Below you'll find 7 crystals of three elements with their density of states near the Fermi level and formation energy. These are calculated values. The method was RPBE, run in SIESTA. Mean atomic mass needs no calculation here. The formula alone gives it.

```
crystal           DOS within 0.2 eV of the Fermi level (states/eV per atom)  formation energy (eV/atom)  mean atomic mass (u)
Ta2SiGe3 (Amm2)                                                       0.292                       -0.15                 101.3
TaSiC2 (P-4m2)                                                        0.521                        0.17                  58.3
SrAl2Si2 (P-3m1)                                                      0.122                       -0.33                  39.6
HfTaSi4 (F222)                                                        0.237                       -0.45                  78.6
Cr3GaN (Pm-3m)                                                        1.066                       -0.20                  47.9
NiCu4Ag (Cm)                                                          0.433                        0.10                  70.1
HfNbSi4 (F222)                                                        0.232                       -0.49                  64.0
```

The highest density of states near the Fermi level belongs to Cr3GaN, with 1.066 states/eV per atom. The lowest belongs to SrAl2Si2, with 0.122 states/eV per atom. Crystals with a higher density of states near the Fermi level mostly have a higher formation energy as well. It is a tendency, not a strict rule. Compare Cr3GaN with NiCu4Ag. Cr3GaN has the higher density of states near the Fermi level of the two, 1.066 states/eV per atom against 0.433 states/eV per atom. Its formation energy is still lower, -0.20 eV/atom against 0.10 eV/atom.